### Results for films that contain antimony: surface energy and band gap

The following table holds the surface energy and band gap of 12 films that contain antimony. All values come from calculations with PBEsol in VASP 6.6.1.

| crystal | crystal structure | film | surface energy (J/m²) | band gap (eV) |
|---|---|---|---|---|
| Al2In3SbP4(010) | Cm | 6.2 Å | 0.72 | 0.5 |
| ScPdSb(110) | half-Heusler | 11.1 Å | 1.40 | 0.0 |
| LiSbBr2F2(100) | Pmn2_1 | 7.8 Å | 0.09 | 3.1 |
| KCo2SbAs(100) | I4mm | 3.8 Å | 1.05 | 0.0 |
| Al6Sb3As2P(010) | Cm | 6.2 Å | 0.70 | 0.0 |
| GaIn4Sb5(100) | Imm2 | 9.1 Å | 0.45 | 0.7 |
| MgCuSb(110) | half-Heusler | 4.4 Å | 0.83 | 0.0 |
| AlGaIn2Sb4(11-20) | P3m1 | 8.9 Å | 0.41 | 1.0 |
| PdSb2(001) | C2/c | 9.0 Å | 0.84 | 0.0 |
| CoSbS(001) | Pbca | 11.5 Å | 0.88 | 0.0 |
| Ru3Sb(111) | Cu3Au type | 6.8 Å | 1.43 | 0.0 |
| GeSnSb2(11-20) | R3m | 9.7 Å | 0.39 | 0.0 |

The largest value of the surface energy belongs to Ru3Sb(111) (1.43 J/m²) and the smallest to LiSbBr2F2(100) (0.09 J/m²). In most cases a larger band gap comes with a lower surface energy. A comparison of Al2In3SbP4(010) and GeSnSb2(11-20) runs against this tendency. Al2In3SbP4(010) has the larger band gap of the two (0.5 eV against 0.0 eV), while its surface energy (0.72 J/m²) is higher than that of GeSnSb2(11-20) (0.39 J/m²).